## Crystals of space group I-42m that contain sulfur: lattice parameter a and density

The table below lists 12 crystals of space group I-42m that contain sulfur. For each crystal it gives the lattice parameter a and density. All values were calculated with SevenNet-0 in SevenNet.

| crystal | a (Å) | density (g/cm³) |
|---|---|---|
| Zr3HfS8 | 6.245 | 4.74 |
| ZnAg2PbS4 | 5.757 | 5.26 |
| Cu2HgSnS4 | 5.650 | 5.43 |
| CdCu2SnS4 | 5.646 | 4.64 |
| Zn2GaAgS4 | 5.600 | 4.28 |
| ZnAg2SnS4 | 5.579 | 4.63 |
| FeAg2SnS4 | 5.553 | 4.65 |
| Cu2ZnSnS4 | 5.471 | 4.48 |
| CoCu2SnS4 | 5.423 | 4.57 |
| ZnAg2GeS4 | 5.408 | 4.52 |
| ZnAg2SiS4 | 5.330 | 4.25 |
| FeCu2GeS4 | 5.327 | 4.25 |

- A pattern appears when we sort by density. As the density becomes higher, the lattice parameter a mostly becomes larger. Some crystals may break the pattern.
- Here is one exception. The density of CoCu2SnS4 is 4.57 g/cm³, and that of Zn2GaAgS4 is 4.28 g/cm³. So CoCu2SnS4 has the higher density. But the lattice parameter a of CoCu2SnS4 is smaller: 5.423 Å, compared with 5.600 Å for Zn2GaAgS4.
- The same kind of exception appears with Cu2HgSnS4 and Zr3HfS8. With 5.43 g/cm³, Cu2HgSnS4 has the higher density of the two, since Zr3HfS8 has 4.74 g/cm³. Its lattice parameter a, however, is smaller. It is 5.650 Å for Cu2HgSnS4 and 6.245 Å for Zr3HfS8.
- Consider ZnAg2SiS4 5.330 Å, ZnAg2GeS4 5.408 Å, ZnAg2SnS4 5.579 Å, ZnAg2PbS4 5.757 Å. From one crystal to the next, one element is replaced by the next heavier one in its group. Each time, the lattice parameter a increases.
- Which crystal has the largest lattice parameter a? The answer is Zr3HfS8, with 6.245 Å. The smallest lattice parameter a is found for FeCu2GeS4, with 5.327 Å.